This table gives calculated volumes per atom for 8 crystals that contain titanium. The method is PET-OMAD-S, and the program is UPET. No calculation enters the mean atomic mass, which is fixed by the formula of each crystal.

| crystal | structure | volume per atom (Å³) | mean atomic mass (u) |
|---|---|---|---|
| TiTa6 | R-3 | 17.5 | 161.94 |
| TiTaW | Imma | 16.6 | 137.55 |
| Ti2PtMo | Heusler | 15.0 | 96.69 |
| TiNbRu2 | Pmma | 14.8 | 85.73 |
| TiTa3NbC5 | Imm2 | 10.8 | 74.37 |
| TiNbAl2 | P4/mmm | 16.1 | 48.68 |
| Sr2ZrTiO6 | P4/mcc | 12.7 | 41.03 |
| Ti3GeO8 | R3m | 23.3 | 28.69 |

The largest volume per atom belongs to Ti3GeO8 (23.3 Å³), the smallest volume per atom to TiTa3NbC5 (10.8 Å³). Knowing the volume per atom of a crystal here says little about its mean atomic mass. For the volume per atom, the mean is 13.9 Å³ over the 3 crystals that contain niobium and 17.0 Å³ over all others.